## Calculated shear moduli of crystals that contain oxygen

Runs with rigid-ion Morse in LAMMPS give the shear moduli of 11 crystals that contain oxygen shown below. The calculations do not produce the mean atomic mass. The formula determines it.

```
crystal    structure  mean atomic mass (u)  shear modulus (GPa)
TiGe2SnO8       Cmm2                 36.65                142.9
SiGeSn2O8        P-1                 38.84                131.7
Mg4Zn3O7        C2/m                 28.95                105.7
Mg3Zn2O5        C2/m                 28.37                105.3
SnO2            Pbca                 50.24                 95.2
MgAl2O4          R3m                 20.32                 89.4
BaSrZn2O4       Amm2                 52.46                 38.8
SrMgO2          Pnma                 35.98                 36.9
MgZnO2        Pmc2_1                 30.42                 34.2
CaZn5O6         P31m                 38.58                 31.1
CaZn3O4           Pm                 37.53                 19.0
```

Sorted by shear modulus, the crystals show no clear pattern in mean atomic mass.